Computed distance to the site's neighbours and change in volume per atom of selected point defects in crystals that contain chlorine

Calculations with PET-OMat-S+D3(BJ) in UPET were carried out for 6 point defects in crystals that contain chlorine, and the resulting distance to the site's neighbours and change in volume per atom are collected below.

```
crystal,crystal structure,defect,mean distance to neighbours (Å),change in volume (%)
K2NaCl3,P-3m1,"16.7% Se, +1.5% biaxial strain in the (0001) plane",3.3146,3.62
BaCl2,Pnma,6.25% Te,3.6435,3.20
ZrHfCl8,P2,"Te-doped, cell of 30 atoms",2.9229,1.95
Na2HCl,R-3m,"Se-doped, −0.8% biaxial strain in the (0001) plane, cell of 28 atoms",2.7513,-0.09
RbCl,Cmmm,"6.25% Ba, −1.2% biaxial strain in the (110) plane",3.2302,-0.36
BeCl2,Ibam,25% Se,2.1910,-0.66
```

Values of the change in volume per atom range from -0.66 % for BeCl2 with 25% Se to 3.62 % for K2NaCl3 with 16.7% Se. Crystals with a larger distance to the site's neighbours tend to have a larger change in volume per atom as well, though not without exceptions. One departure from this is found for BaCl2 with 6.25% Te compared with K2NaCl3 with 16.7% Se. The distance to the site's neighbours is larger for BaCl2 with 6.25% Te (3.6435 Å against 3.3146 Å), but the change in volume per atom is smaller (3.20 % against 3.62 %).